# The mean nearest-neighbour distance, density and formation energy of crystals that contain zirconium

Calculations with PBE+D3(BJ) in the unnamed code supplied the mean nearest-neighbour distance, density and formation energy for the 17 crystals that contain zirconium listed here. Mean atomic masses follow from the chemical formulas and are therefore not computed quantities.

```
crystal     structure  mean atomic mass (u)  mean nearest-neighbour distance (Å)  density (g/cm³)  formation energy (eV/atom)
ZrHfTaSe6          Cm                   103                               2.6273             7.42                     −1.1371
ZrSn3O8         I-42m                    48                               2.0309             6.86                     −2.0574
ZrHf2VSe8       P-3m1                    94                               2.6310             6.83                     −1.1326
ZrHf2Se5S        P3m1                    97                               2.6457             6.76                     −1.3886
ZrHf2Se5S          Cm                    97                               2.6258             6.75                     −1.3921
ZrPtSe2S2        P2/m                    85                               2.4972             6.61                     −0.8810
ZrTe2          Cmc2_1                   115                               2.8859             6.59                     −0.8689
Zr2Te3Se        P-3m1                   107                               2.8331             6.37                     −0.8763
Zr3HfSe8        P-3m1                    90                               2.6754             6.16                     −1.3391
ZrHf2Se2S4       C2/m                    82                               2.5672             5.97                     −1.5676
ZrCdBr2O2        P4mm                    66                               2.4363             5.75                     −1.9581
ZrHf2S6          C2/m                    71                               2.5411             5.45                     −1.6882
Zr2Se3S         P-3m1                    75                               2.6578             5.30                     −1.2714
ZrSnSeS3         P3m1                    64                               2.6201             4.72                     −0.8076
Zr3Se2S4         C2/m                    62                               2.5760             4.55                     −1.5639
NaZr2HO5           Cm                    32                               1.8182             4.11                     −2.6569
ZrCl4            P2/c                    47                               2.3961             2.78                     −1.9353
```

Broadly speaking, mean nearest-neighbour distance and formation energy increase together in this table. One departure from the rule concerns Zr3HfSe8 and ZrSnSeS3. Although Zr3HfSe8 has the larger mean nearest-neighbour distance (2.6754 Å, compared with 2.6201 Å), its formation energy of −1.3391 eV/atom is lower than the −0.8076 eV/atom of ZrSnSeS3. For the 3 members of the table that contain oxygen, the mean formation energy comes to −2.2241 eV/atom. The other crystals reach a mean of −1.2750 eV/atom.